Band gap, mean nearest-neighbour distance and density of states near the Fermi level of films that contain phosphorus

Calculated band gap, mean nearest-neighbour distance and density of states near the Fermi level for 12 films that contain phosphorus follow. Method: r2SCAN, program: VASP.

```
crystal         crystal structure    film  band gap (eV)  mean nearest-neighbour distance (Å)  DOS within 0.2 eV of the Fermi level (states/eV per atom)
ZrCuSiP(100)               P4/nmm   3.6 Å            0.0                               2.3714                                                       0.35
GaP(001)                rock salt  10.2 Å            0.0                               2.4708                                                       0.47
KNi2Sb2P2(100)               Immm   6.3 Å            0.0                               2.3971                                                       0.57
MoP(11-20)                WC type   9.6 Å            0.0                               2.4176                                                       0.83
ZrNiP2(100)                P4/nmm   7.2 Å            0.0                               2.3763                                                       0.61
HfCu2P2(0001)               P-3m1  12.1 Å            0.0                               2.3277                                                       0.14
MoP2(010)                  Cmc2_1  11.1 Å            0.0                               2.2648                                                       0.22
TaNbP2(010)                  Pmm2   8.3 Å            0.0                               2.4594                                                       0.54
NbAsP(100)                   C2/m   7.9 Å            0.0                               2.4165                                                       0.27
CoP(100)                     Pnma   7.5 Å            0.0                               2.1767                                                       0.53
In2AsP(11-20)                R-3m   3.9 Å            0.0                               2.5427                                                       0.21
CoWP(001)                    Pnma   6.7 Å            0.0                               2.2346                                                       0.55
```

Mean nearest-neighbour distance ranges from 2.1767 Å for CoP(100) to 2.5427 Å for In2AsP(11-20). Sorting by mean nearest-neighbour distance gives no recognisable pattern in density of states near the Fermi level.